Calculated minimum direct gaps for crystals that contain molybdenum

The workflow computed minimum direct gaps for 9 crystals that contain molybdenum. It used HSE06@PBE as the method and GPAW 26.7.0 as the program. The results are collected in the following table. Before these calculations, the structures had been relaxed with PBE+D3(BJ). Unlike the other values, the mean atomic mass requires no calculation. The formula determines it.

```
crystal,minimum direct gap (eV),mean atomic mass (u)
Mo4TeSe6S (Pm),1.414,84.8
WMoSe4 (Cc),1.439,99.3
Mo2TeS3 (Pmn2_1),1.513,69.3
WMoSe3S (Pmn2_1),1.602,91.5
W3MoTe2Se6 (P3m1),1.757,114.7
WMoTe2Se2 (P3m1),1.768,115.5
MoTeS (P6_3mc),1.857,85.2
WMoTe2S2 (P3m1),1.916,99.9
WMoS4 (Pm),2.093,68.0
```

The minimum direct gap ranges from 1.414 eV for Mo4TeSe6S to 2.093 eV for WMoS4. The minimum direct gap does not follow the mean atomic mass in any clear way here. The results say nothing about whether every crystal can be made. Some of these crystals exist only on paper.